### Table: minimum optical phonon frequency, bulk modulus and volume per atom for crystals that contain chlorine

This table holds the minimum optical phonon frequency, bulk modulus and volume per atom for 9 crystals that contain chlorine. None of it is measured: the numbers were computed with PBE, using VASP.

| crystal | min. optical phonon at Γ (cm⁻¹) | bulk modulus (GPa) | volume per atom (Å³) |
|---|---|---|---|
| Tl3Br2Cl (P-6m2) | 16.7 | 16.56 | 37.3 |
| LiPtClO6 (P312) | 102.2 | 73.68 | 11.0 |
| Ca6BiPCl6 (P4/mmm) | 44.7 | 34.37 | 29.0 |
| Na3I2Cl (P-3m1) | 42.4 | 17.54 | 30.5 |
| CsCdCl3 (cubic perovskite) | 48.8 | 30.13 | 30.2 |
| Na3CuCl4 (P-43m) | 56.6 | 22.20 | 27.3 |
| KHgCl3 (cubic perovskite) | -42.3 | 29.14 | 30.4 |
| Li4BrCl3 (Cmmm) | 83.9 | 30.19 | 18.0 |
| Na3BrCl2 (Immm) | 79.0 | 22.57 | 24.4 |

No crystal in the table has a minimum optical phonon frequency above that of LiPtClO6 (102.2 cm⁻¹) or below that of KHgCl3 (-42.3 cm⁻¹). The volume per atom and the minimum optical phonon frequency mostly move in opposite directions here, with a few crystals out of step. Take Tl3Br2Cl (volume per atom 37.3 Å³, minimum optical phonon frequency 16.7 cm⁻¹) and KHgCl3 (volume per atom 30.4 Å³, minimum optical phonon frequency -42.3 cm⁻¹). The first has the larger volume per atom, but its minimum optical phonon frequency is higher, which goes against the trend. Expect PBE to give volumes slightly above the measured ones, and densities slightly below. If you see a negative entry among these phonon frequencies, it is an imaginary frequency. That alone is enough to say the structure is not stable in this form.